Crystals that contain yttrium: formation energy, band gap and mean nearest-neighbour distance

We calculated the formation energy, band gap and mean nearest-neighbour distance of 14 crystals that contain yttrium with PBEsol, using VASP, and collected the results in the table below. The mean atomic mass column is derived from the formula alone and is not part of the computed results.

```
crystal     structure  mean atomic mass (u)  formation energy (eV/atom)  band gap (eV)  mean nearest-neighbour distance (Å)
YNbMo4          F-43m                  94.3                       0.100          0.000                                 2.82
ErYGaCd         F-43m                 109.6                      −0.518          0.000                                 3.13
YTaPt2           Amm2                 165.0                      −0.762          0.000                                 2.75
Y4Mg2GeSb3       Amm2                  84.2                      −0.842          0.000                                 2.94
Y3Sc2InSb6       P3m1                 100.2                      −0.857          0.000                                 2.97
Y2Sc2In3N7       Imm2                  50.7                      −1.032          1.156                                 2.30
YAl3N4          Pm-3m                  28.2                      −1.084          1.465                                 2.18
Y2ScGaN4         R-3m                  43.6                      −1.437          0.499                                 2.28
NaYPb2O6       P4/mmm                  62.2                      −1.508          0.000                                 2.26
YScN2          P4/mmm                  40.5                      −1.904          0.000                                 2.34
Y2GeO4         I4/mmm                  44.9                      −2.341          0.000                                 2.03
LaY2TiO6         P3m1                  46.1                      −3.301          0.000                                 2.22
YSc2AlO6          R-3                  30.2                      −3.403          4.384                                 1.99
Y2Ti2O7          C2/m                  35.0                      −3.438          3.873                                 1.90
```

Looking at the mean nearest-neighbour distance, ErYGaCd comes out on top with 3.13 Å, and Y2Ti2O7 comes last with 1.90 Å. The formation energy and the mean nearest-neighbour distance mostly move together here. A crystal with a higher formation energy usually also has a larger mean nearest-neighbour distance. The trend does not hold for YAl3N4 and YScN2. The formation energy is −1.084 eV/atom for YAl3N4 and −1.904 eV/atom for YScN2, while the mean nearest-neighbour distance is 2.18 Å for YAl3N4, which is smaller than the 2.34 Å of YScN2. One limit to keep in mind: calculations of this kind do not show whether a crystal can be made, and some of these exist only on paper.